Density and mean nearest-neighbour distance across crystals that contain aluminium

I ran PBE calculations in SIESTA for 11 crystals that contain aluminium. The table gives their density and mean nearest-neighbour distance. Mean atomic mass needs no calculation here. The formula alone gives it.

| crystal | structure | density (g/cm³) | mean atomic mass (u) | mean nearest-neighbour distance (Å) |
|---|---|---|---|---|
| YAl2 | cubic Laves | 3.897 | 48 | 2.942 |
| La3AlN | Pm-3m | 5.647 | 92 | 2.775 |
| Hf3Ti3Al2Ni | Amm2 | 8.051 | 88 | 2.692 |
| LuAl6Cu6 | Immm | 6.309 | 55 | 2.595 |
| MgZnAl4Se8 | F-43m | 4.326 | 59 | 2.558 |
| AlGaInAs3 | P3m1 | 4.634 | 73 | 2.544 |
| Al8Co2NiPt | P422 | 5.502 | 49 | 2.471 |
| AlGa2BiP4 | Pm | 4.371 | 62 | 2.435 |
| Al7Co4Rh | Pmmm | 4.843 | 44 | 2.435 |
| Al2P3 | C2/m | 2.469 | 29 | 2.343 |
| AlGaO3 | Pmn2_1 | 3.465 | 29 | 1.763 |

Crystals with a higher density mostly have a higher mean atomic mass as well. It is a tendency, not a strict rule. LuAl6Cu6 and AlGaInAs3 go against this. LuAl6Cu6 has the higher density, 6.309 g/cm³ against 4.634 g/cm³. Yet its mean atomic mass is lower, 55 u against 73 u.

The atoms of AlGaInAs3 are heavier than those of LuAl6Cu6. Even so, AlGaInAs3 is less dense. Each atom in AlGaInAs3 has 26.058 Å³ of space, against 14.540 Å³ in LuAl6Cu6. Since density is mean atomic mass divided by volume per atom, the extra room outweighs the extra mass. Hf3Ti3Al2Ni comes out with the highest density, 8.051 g/cm³. At the other end is Al2P3, with 2.469 g/cm³.

Keep in mind that PBE usually overestimates volumes slightly. That makes the densities slightly too low. Keep in mind that these calculations say nothing about whether each crystal can actually be made. A few are known only on paper.